Arsenic-doped crystals that contain sulfur with their computed substitution energy and distance to the site's neighbours

The table below lists the substitution energy and distance to the site's neighbours of 19 arsenic-doped crystals that contain sulfur. All values were calculated with MACE-MPA-0+D3(BJ) in MACE.

```
crystal     crystal structure                                                                defect  substitution energy (eV)  mean distance to neighbours (Å)
WS2                  P6_3/mmc  As-doped, +2.4% biaxial strain in the (0001) plane, cell of 24 atoms                      1.70                           2.5507
Mo2Se3S                  P3m1                                            As-doped, cell of 24 atoms                      1.24                           2.5395
ZnCdSeS                  P3m1                                            As-doped, cell of 32 atoms                      1.99                           2.5025
W2TeSe2S                 P3m1                                            As-doped, cell of 24 atoms                      1.12                           2.5394
W2SeS3                  P-3m1                                            As-doped, cell of 36 atoms                      1.09                           2.5679
Sb4Se3S3                   Pm                                            As-doped, cell of 40 atoms                      0.98                           2.7056
Zn6TeSe3S2               P3m1                                            As-doped, cell of 36 atoms                      1.54                           2.3848
ZrTiS4                  P-3m1                                            As-doped, cell of 24 atoms                      2.13                           2.7460
WMoSe2S2                 P3m1                                            As-doped, cell of 24 atoms                      1.32                           2.5406
Hf3Se2S4                P-3m1                                            As-doped, cell of 36 atoms                      2.08                           2.6731
MoSeS                      Cm                                            As-doped, cell of 24 atoms                      1.74                           2.5407
MoTeS                   P-3m1                                            As-doped, cell of 24 atoms                      1.30                           2.5628
Cd3SeS2                  Imm2                                            As-doped, cell of 30 atoms                      1.69                           2.5705
Zr2Hf3SeS9                 Cm                                            As-doped, cell of 30 atoms                      2.41                           2.6608
Pt2Sn3S10                C2/m                                            As-doped, cell of 45 atoms                      1.69                           2.6705
Sn2SeS3                  P3m1                                            As-doped, cell of 24 atoms                      1.44                           2.6732
SiSnS4                  P-4m2                                            As-doped, cell of 24 atoms                      1.55                           2.3743
In2SeS                    R3m                                            As-doped, cell of 28 atoms                      1.49                           2.6223
Ga4Se3S                  P3m1                                            As-doped, cell of 32 atoms                      1.46                           2.4347
```

Knowing the substitution energy of a crystal here tells you little about its distance to the site's neighbours, because the two do not track each other in any clear way. The highest substitution energy in the table belongs to As-doped Zr2Hf3SeS9, at 2.41 eV. At the other end, As-doped Sb4Se3S3 has the lowest substitution energy, at 0.98 eV. The 4 crystals that contain tungsten have a mean substitution energy of 1.31 eV. The others average 1.65 eV.